**Volume per atom and band gap for crystals that contain oxygen**

Calculations with PW91 in SIESTA 5.4.2 gave the volume per atom and band gap shown here. The table contains 11 crystals that contain oxygen.

```
crystal            volume per atom (Å³)  band gap (eV)
SiO2 (P3_121)                     12.79          5.762
ZrHf2TiO8 (P-42m)                 11.02          3.317
MgO (P6_3/mmc)                    11.59          3.151
ZrTi3O8 (Cm)                      12.43          2.274
BaTiO3 (Amm2)                     13.37          2.249
HfWO5 (I4mm)                      19.48          1.446
SnSiO4 (Cmmm)                     10.42          1.319
MgZn2CdO4 (Cm)                    13.39          0.927
BC2O (P222_1)                      7.24          0.000
ZrHfNb2O8 (Pmm2)                  11.10          0.000
CdO (wurtzite)                    16.95          0.000
```

The volume per atom varies without a clear pattern when the crystals are compared by band gap. PW91 usually gives volumes slightly larger than measured. Densities are therefore slightly too low. Not every crystal listed here is known to be synthesizable. Some exist only as calculated structures.